The table below lists the outward shift of the neighbours, defect formation energy and maximum shift of a host atom of 9 point defects in crystals that contain gold. All values were calculated with PBE in Quantum ESPRESSO.

```
crystal,crystal structure,defect,mean outward shift of neighbours (Å),defect formation energy (eV),max. shift of a host atom (Å)
Na4CuAuP2,C2/m,"Au-on-P antisite, cell of 32 atoms",0.122,1.720,0.25
KAuF4,I4/mcm,"K vacancy, cell of 23 atoms",0.113,6.386,0.20
LaAuGe,P6_3mc,"La vacancy, cell of 23 atoms",-0.039,4.033,0.14
Na2AuAs,Cmcm,"Au vacancy, cell of 31 atoms",0.042,1.287,0.11
Au5Sn,R32,"Au vacancy (next to 9 Au and 3 Sn), cell of 23 atoms",-0.060,0.197,0.11
AuPd,R-3m,"Au vacancy, cell of 31 atoms",-0.050,1.020,0.07
Au2BrCl,I4_1md,"Cl-on-Br antisite, −2.4% biaxial strain in the (001) plane, cell of 32 atoms",-0.052,-0.124,0.07
Au,fcc,"Au vacancy, cell of 26 atoms",-0.058,0.417,0.06
AuPd3,Cu3Au type,"Au vacancy, cell of 31 atoms",-0.054,1.543,0.05
```

Looking at the defect formation energy, the two ends of the range are the K vacancy in KAuF4 with 6.386 eV and the Cl-on-Br antisite in Au2BrCl with −0.124 eV. When the crystals are compared, those with a larger outward shift of the neighbours usually also show a higher defect formation energy, though there may be exceptions. The Au vacancy in AuPd and the Au vacancy in AuPd3 go against this tendency. The Au vacancy in AuPd has the larger outward shift of the neighbours of the two (−0.050 Å against −0.054 Å), but its defect formation energy (1.020 eV) is lower than that of the Au vacancy in AuPd3 (1.543 eV).

All defects considered here are neutral. Their energies refer to atoms exchanged with the pure elements.